**Calculated formation energy and mean nearest-neighbour distance of crystals of space group R3m that contain sulfur**

Table 1 gives calculated values of formation energy and mean nearest-neighbour distance for 16 crystals of space group R3m that contain sulfur. The calculations used PBEsol and were run in VASP. The mean atomic mass is included for reference. It is obtained from the formula rather than computed.

| crystal | mean atomic mass (u) | formation energy (eV/atom) | mean nearest-neighbour distance (Å) |
|---|---|---|---|
| BaTiS3 | 56.28 | -1.6892 | 2.50 |
| MgZnS2 | 38.45 | -1.0953 | 2.35 |
| K4TaNb3S12 | 50.04 | -1.0073 | 2.50 |
| Zn5TeS4 | 58.27 | -0.6817 | 2.34 |
| Zn3Cd2Te2S3 | 77.23 | -0.5092 | 2.44 |
| Sn2Pb3Se4S | 120.70 | -0.5018 | 2.97 |
| CrAgS2 | 56.00 | -0.4742 | 2.37 |
| InAgS2 | 71.70 | -0.3740 | 2.50 |
| Zn3Hg5Se7S | 111.50 | -0.3444 | 2.53 |
| CdCuS2 | 60.02 | -0.3290 | 2.34 |
| Hg2SnPb2S5 | 109.46 | -0.3227 | 2.81 |
| ZnIn4As4S | 85.64 | -0.2607 | 2.55 |
| ZnCuTeS | 72.15 | -0.2553 | 2.34 |
| NiGeTeS | 72.75 | -0.1273 | 2.51 |
| Hg4SnTeS4 | 117.69 | -0.1216 | 2.74 |
| GeSnCS | 58.85 | 0.6162 | 2.19 |

In most cases, a higher mean atomic mass goes with a larger mean nearest-neighbour distance. One exception concerns ZnCuTeS and K4TaNb3S12. Of the two, ZnCuTeS has the higher mean atomic mass, at 72.15 u compared with 50.04 u. Its mean nearest-neighbour distance of 2.34 Å is nevertheless smaller than the 2.50 Å found for K4TaNb3S12. Another exception involves GeSnCS and MgZnS2. Here GeSnCS has a higher mean atomic mass, 58.85 u versus 38.45 u. Its mean nearest-neighbour distance of 2.19 Å is still smaller than the 2.35 Å of MgZnS2. Across the table, the mean nearest-neighbour distance is largest for Sn2Pb3Se4S and smallest for GeSnCS. The two values are 2.97 Å and 2.19 Å.

Whether every crystal listed here can be synthesised is not settled by such calculations. Some are known only from theory.